## Table of shear modulus and mean nearest-neighbour distance for crystals that contain yttrium

Below are shear modulus and mean nearest-neighbour distance of 9 crystals that contain yttrium. We calculated them with UPET at the PET-MAD-S 1.6 level. The mean atomic mass is not a calculated result. It follows from the formula.

```json
[
  {"crystal": "Y3Si2F", "structure": "P-4m2", "shear modulus (GPa)": 14.8, "mean atomic mass (u)": 56.98, "mean nearest-neighbour distance (Å)": 2.610},
  {"crystal": "Y3Ge2F", "structure": "P-4m2", "shear modulus (GPa)": 16.6, "mean atomic mass (u)": 71.83, "mean nearest-neighbour distance (Å)": 2.618},
  {"crystal": "LuYN2", "structure": "P4/mmm", "shear modulus (GPa)": 135.6, "mean atomic mass (u)": 72.97, "mean nearest-neighbour distance (Å)": 2.408},
  {"crystal": "YScN2", "structure": "C2/m", "shear modulus (GPa)": 133.5, "mean atomic mass (u)": 40.47, "mean nearest-neighbour distance (Å)": 2.285},
  {"crystal": "YScTa2Ga4As4", "structure": "C222", "shear modulus (GPa)": 74.5, "mean atomic mass (u)": 89.53, "mean nearest-neighbour distance (Å)": 2.717},
  {"crystal": "YSc2Al3N6", "structure": "P2/m", "shear modulus (GPa)": 138.5, "mean atomic mass (u)": 28.65, "mean nearest-neighbour distance (Å)": 2.053},
  {"crystal": "YNbCu2Si4", "structure": "P4mm", "shear modulus (GPa)": 78.5, "mean atomic mass (u)": 52.66, "mean nearest-neighbour distance (Å)": 2.522},
  {"crystal": "Y2Hf3PC4", "structure": "R3m", "shear modulus (GPa)": 111.9, "mean atomic mass (u)": 79.23, "mean nearest-neighbour distance (Å)": 2.383},
  {"crystal": "Y2Sc4AlGaN8", "structure": "P1", "shear modulus (GPa)": 119.6, "mean atomic mass (u)": 35.40, "mean nearest-neighbour distance (Å)": 2.134}
]
```

Of all entries, YSc2Al3N6 has the highest shear modulus, 138.5 GPa. Y3Si2F has the lowest one, 14.8 GPa. Crystals with a larger mean nearest-neighbour distance mostly have a lower shear modulus. Compare LuYN2 (mean nearest-neighbour distance 2.408 Å, shear modulus 135.6 GPa) with Y2Sc4AlGaN8 (mean nearest-neighbour distance 2.134 Å, shear modulus 119.6 GPa). Here the crystal with the larger mean nearest-neighbour distance has the higher shear modulus. The mean shear modulus is 131.8 GPa for the 4 crystals that contain nitrogen. It is 59.3 GPa for all other entries.